**Crystals that contain copper compared by band gaps**

For 6 crystals that contain copper, the band gaps were computed with optB88-vdW, using Quantum ESPRESSO 7.5. The results are given in the table. We took the structures as relaxed with r2SCAN and did not relax them again. The mean atomic mass is included for reference. It is fixed by the formula, not computed.

| crystal | structure | band gap (eV) | mean atomic mass (u) |
|---|---|---|---|
| SrCu2O2 | I4_1/amd | 1.96 | 49.3 |
| BaCu2O2 | I4_1/amd | 1.48 | 59.3 |
| In5CuSe8 | F-43m | 0.00 | 90.7 |
| CaCu2O2 | I4_1/amd | 1.56 | 39.8 |
| Cu5AuSn6 | P-3m1 | 0.00 | 102.2 |
| Cu2HgSnSe4 | I-42m | 0.00 | 95.3 |

Crystals with a higher mean atomic mass mostly have a smaller band gap, though this is a tendency and not a strict rule. Compare SrCu2O2 with CaCu2O2. Although SrCu2O2 has the higher mean atomic mass (49.3 u versus 39.8 u), its band gap of 1.96 eV is larger than the 1.56 eV of CaCu2O2. For CaCu2O2 1.56 eV, SrCu2O2 1.96 eV, BaCu2O2 1.48 eV, where one element moves down its group and the rest is unchanged, the band gap neither increases nor decreases consistently.